# Results for point defects in crystals that contain titanium: density of states near the Fermi level and outward shift of the neighbours

Here are the density of states near the Fermi level and outward shift of the neighbours of 7 point defects in crystals that contain titanium. None of these values is taken from experiment: each comes from my own r2SCAN calculation in VASP.

| crystal | crystal structure | defect | DOS within 0.4 eV of the Fermi level (states/eV per atom) | mean outward shift of neighbours (Å) |
|---|---|---|---|---|
| TiNbC2 | P4/mmm | Ti-on-Nb antisite, cell of 32 atoms | 0.276 | -0.019 |
| Ti3Co3Si2Ge | P-62m | Ti vacancy, cell of 26 atoms | 0.657 | -0.094 |
| HfTiCN | R3m | Ti vacancy, cell of 27 atoms | 0.189 | 0.118 |
| ZrTiCN | P4/mmm | Ti vacancy, cell of 31 atoms | 0.222 | 0.189 |
| TiTa3Al2C2 | P3m1 | Ta vacancy (site 2 of 3), cell of 31 atoms | 0.333 | -0.001 |
| TiC | rock salt | C vacancy, cell of 31 atoms | 0.203 | 0.084 |
| TiTaAl4 | Amm2 | Al vacancy (site 1 of 4), cell of 35 atoms | 0.402 | -0.022 |

I find the largest outward shift of the neighbours for the Ti vacancy in ZrTiCN (0.189 Å) and the smallest for the Ti vacancy in Ti3Co3Si2Ge (-0.094 Å). The density of states near the Fermi level and the outward shift of the neighbours tend to move in opposite directions: where the density of states near the Fermi level is higher, the outward shift of the neighbours is mostly smaller. I note an exception in the Ti vacancy in ZrTiCN and the Ti vacancy in HfTiCN: the Ti vacancy in ZrTiCN has the higher density of states near the Fermi level (0.222 states/eV per atom, against 0.189 states/eV per atom for the Ti vacancy in HfTiCN), while its outward shift of the neighbours of 0.189 Å is larger than the 0.118 Å of the Ti vacancy in HfTiCN.